# Crystals that contain tantalum: calculated mean nearest-neighbour distance, c-axis phonon-limited resistivity at 300 K and basal-plane Drude plasma energy

Using the unnamed code with r2SCAN, the mean nearest-neighbour distance, c-axis phonon-limited resistivity at 300 K and basal-plane Drude plasma energy were calculated for 7 crystals that contain tantalum, and the table below presents them side by side.

| crystal | mean nearest-neighbour distance (Å) | c-axis phonon-limited resistivity at 300 K (μΩ cm) | basal-plane Drude plasma energy (eV) |
|---|---|---|---|
| TaMoN (R3m) | 2.154 | 47.71 | 4.3 |
| TiTaC2 (R-3m) | 2.195 | 15.44 | 6.3 |
| Ta2NbCN2 (P-6m2) | 2.228 | 97.84 | 4.7 |
| TaWMoP3 (R3) | 2.472 | 11.01 | 4.2 |
| Ta2Si (CdI2 type) | 2.545 | 28.20 | 4.4 |
| TiTaV2Ge2 (P4mm) | 2.575 | 48.22 | 3.9 |
| TiTaAl2 (I4/mmm) | 2.815 | 17.34 | 5.0 |

For this set of crystals, the mean nearest-neighbour distance and the basal-plane Drude plasma energy vary largely independently of one another. The mean nearest-neighbour distance ranges from 2.154 Å for TaMoN up to 2.815 Å for TiTaAl2, so these two crystals mark the smallest and the largest mean nearest-neighbour distance in the table.